**Crystals of space group Cmmm: mean nearest-neighbour distance, Fermi velocity and density of states near the Fermi level**

The values of mean nearest-neighbour distance, Fermi velocity and density of states near the Fermi level in the table come from LDA calculations in GPAW 26.7.0 on 13 crystals of space group Cmmm.

```
crystal  mean nearest-neighbour distance (Å)  mean Fermi velocity (×10⁵ m/s)  DOS within 0.2 eV of the Fermi level (states/eV per atom)
VAl                                     2.61                           3.806                                                      0.606
LiAg3                                   2.79                          10.473                                                      0.298
NbMo                                    2.73                           8.167                                                      0.587
NbSi                                    2.57                           7.253                                                      0.514
Cu3Rh                                   2.54                           3.978                                                      0.689
TaNbMo2                                 2.72                           6.596                                                      0.637
TaSi                                    2.56                           8.350                                                      0.411
AgAuSb2                                 2.91                          12.231                                                      0.386
TaMo                                    2.72                           7.225                                                      0.642
NbRu                                    2.67                           4.191                                                      1.020
VMo                                     2.58                           5.606                                                      0.807
NbMo3                                   2.68                           7.272                                                      0.504
AlW                                     2.67                           7.361                                                      0.462
```

A higher Fermi velocity tends to go with a lower density of states near the Fermi level in this set. An exception is VMo, whose Fermi velocity of 5.606 ×10⁵ m/s is higher than that of VAl (3.806 ×10⁵ m/s), while its density of states near the Fermi level, 0.807 states/eV per atom, is higher than that of VAl, 0.606 states/eV per atom. The Fermi velocity in the series VMo 5.606 ×10⁵ m/s, NbMo 8.167 ×10⁵ m/s, TaMo 7.225 ×10⁵ m/s rises at some steps and falls at others. AgAuSb2 shows the highest Fermi velocity in the table (12.231 ×10⁵ m/s), while VAl shows the lowest (3.806 ×10⁵ m/s).